This table gives calculated values, not measured ones: the elastic constant C33 and shear modulus of 10 crystals that contain nitrogen, obtained with PBE in VASP.

| crystal | structure | C33 (GPa) | shear modulus (GPa) |
|---|---|---|---|
| B2PN | R3m | 599.80 | 183.00 |
| ZrHfCN | P3m1 | 528.03 | 144.23 |
| ZrN | NiAs type | 511.67 | 142.99 |
| Ti3CN2 | P-3m1 | 500.72 | 191.11 |
| B4P3N | R3m | 482.21 | 133.12 |
| ScGaN2 | R-3m | 404.33 | 90.52 |
| ScInN2 | P-3m1 | 356.96 | 114.14 |
| MgSnN2 | R3m | 221.67 | 54.71 |
| MgCu2N2 | P-3m1 | 135.02 | 50.49 |
| Ca2NCl | P-3m1 | 129.02 | 27.66 |

Of all entries, Ti3CN2 reaches the highest shear modulus (191.11 GPa), while Ca2NCl shows the lowest (27.66 GPa). The table shows a tendency for the elastic constant C33 to increase along with the shear modulus. The tendency does not hold between Ti3CN2 and ZrHfCN: the shear modulus is 191.11 GPa for Ti3CN2 and 144.23 GPa for ZrHfCN, but the elastic constant C33 is 500.72 GPa for Ti3CN2 and 528.03 GPa for ZrHfCN, so Ti3CN2 has the lower elastic constant C33.